For 7 crystals of three elements, the effective electron mass, minimum direct gap and formation energy were calculated with revPBE+D3(BJ) using VASP. The results are collected in the following table.

| crystal | structure | electron mass (mₑ) | minimum direct gap (eV) | formation energy (eV/atom) |
|---|---|---|---|---|
| Al3Sb2As | Imm2 | 0.36 | 1.2 | -0.104 |
| CaZn5O6 | P3m1 | 0.22 | 0.9 | -1.554 |
| AgHF2 | R-3m | 0.59 | 1.8 | -1.170 |
| SrCd2F6 | P-3m1 | 0.53 | 4.1 | -2.707 |
| SrCa2F6 | P-3m1 | 0.54 | 7.4 | -3.927 |
| Al2TeSe | R3m | 0.37 | 1.3 | -0.384 |
| Al2SbAs | R3m | 0.12 | 0.6 | -0.142 |

Crystals with a larger effective electron mass tend to have a larger minimum direct gap as well, although the relation is not strict. The tendency does not hold for AgHF2 and SrCd2F6: with 0.59 mₑ the effective electron mass of AgHF2 is larger than the 0.53 mₑ of SrCd2F6, while the minimum direct gap of AgHF2, 1.8 eV, is smaller than that of SrCd2F6, 4.1 eV. No crystal in the table exceeds the minimum direct gap of SrCa2F6, which is 7.4 eV, and none falls below that of Al2SbAs, which is 0.6 eV.